Calculations with PBE in Quantum ESPRESSO gave the density of states near the Fermi level and formation energy of 6 crystals of space group P2_1/m that contain boron. The table below shows the results. Unlike the other values, the mean atomic mass follows directly from the formula.

| crystal | DOS within 0.2 eV of the Fermi level (states/eV per atom) | mean atomic mass (u) | formation energy (eV/atom) |
|---|---|---|---|
| CoPtB2 | 0.502 | 68.91 | -0.08 |
| CoPdB2 | 0.485 | 46.74 | -0.11 |
| CoNiB2 | 0.506 | 34.81 | -0.30 |
| FeCoB2 | 0.641 | 34.10 | -0.35 |
| MnCoB2 | 0.616 | 33.87 | -0.39 |
| HfTiB2 | 0.511 | 61.99 | -0.74 |

Crystals with a higher density of states near the Fermi level mostly have a lower formation energy. FeCoB2 goes against this tendency when set beside HfTiB2. Its density of states near the Fermi level is higher (0.641 states/eV per atom against 0.511 states/eV per atom). Its formation energy is higher (-0.35 eV/atom against -0.74 eV/atom). Only one element changes in the series CoNiB2 0.506 states/eV per atom, CoPdB2 0.485 states/eV per atom, CoPtB2 0.502 states/eV per atom. The density of states near the Fermi level shows no steady trend down the group.